# Table of mean nearest-neighbour distances for crystals of two elements

We calculate the mean nearest-neighbour distances of 14 crystals of two elements with SevenNet-l3i5, using SevenNet, and collect the results in the table below. The formula alone fixes the mean atomic mass, so this column does not come from the calculations.

| crystal | structure | mean atomic mass (u) | mean nearest-neighbour distance (Å) |
|---|---|---|---|
| Ni3N | P6_322 | 48 | 1.88 |
| VO2 | P4_2/mnm | 28 | 1.91 |
| MoO3 | P6/mmm | 36 | 1.93 |
| CrN | I4/mmm | 33 | 2.07 |
| Si3Ge | Fmm2 | 39 | 2.38 |
| RuSi | P2_13 | 65 | 2.39 |
| MnNi3 | I4/mmm | 58 | 2.51 |
| Mo3Ge | Pm-3n | 90 | 2.56 |
| Ni3Sn | Cu3Au type | 74 | 2.63 |
| TaZn2 | cubic Laves | 104 | 2.66 |
| FePb | P2_13 | 132 | 2.73 |
| W3Mo | Immm | 162 | 2.75 |
| Al4Cd | R-3m | 44 | 2.87 |
| ErTl3 | Cu3Au type | 195 | 3.37 |

The mean nearest-neighbour distance is largest for ErTl3, at 3.37 Å, and smallest for Ni3N, at 1.88 Å. Sort the table by mean nearest-neighbour distance, and the mean atomic mass mostly increases along with it. Al4Cd does not fit this tendency: its mean nearest-neighbour distance is larger than that of Mo3Ge (2.87 Å against 2.56 Å), yet its mean atomic mass is lower, 44 u against 90 u. The trend also fails for CrN and Ni3N. Here CrN reaches a larger mean nearest-neighbour distance than Ni3N does (2.07 Å and 1.88 Å), while the mean atomic mass of CrN is lower than that of Ni3N (33 u and 48 u).